# Crystals that contain oxygen and their band gap on the k-point mesh and maximum atomic spin moment

Below are 12 crystals that contain oxygen. The columns give their band gap on the k-point mesh and maximum atomic spin moment. These values come from PBE+U calculations in VASP. A gap below 0.1 eV counts as zero.

```
crystal     structure  gap on the k-point mesh (eV)  max. spin moment of an atom (μB)
Sr2CaCo2O5       C2/c                          1.66                               2.5
MnCu2SnO4      Pmn2_1                          0.00                               4.5
VBiO2F2          C2/c                          2.07                               1.9
LiCr4TlO9        C2/m                          0.00                               2.8
Fe2CoBi3O9       C2/m                          1.30                               4.2
V3MnAg2O8        P31c                          1.47                               4.5
CaV2P4O14         P-1                          2.09                               1.9
EuZr3O4F6       Fm-3m                          2.07                               6.7
Li3Fe4NiO8       C2/m                          1.89                               4.3
Lu3MnO6        Cmc2_1                          1.41                               3.8
Mg2CoBiO6        Cmcm                          0.22                               2.4
Cs2Fe2O3        I2_13                          2.11                               3.6
```

The band gap on the k-point mesh hardly differs between EuZr3O4F6 and Cs2Fe2O3. It is 2.07 eV and 2.11 eV. The maximum atomic spin moment is clearly different, at 6.7 μB and 3.6 μB. The maximum atomic spin moment does not follow the band gap on the k-point mesh in any clear way here.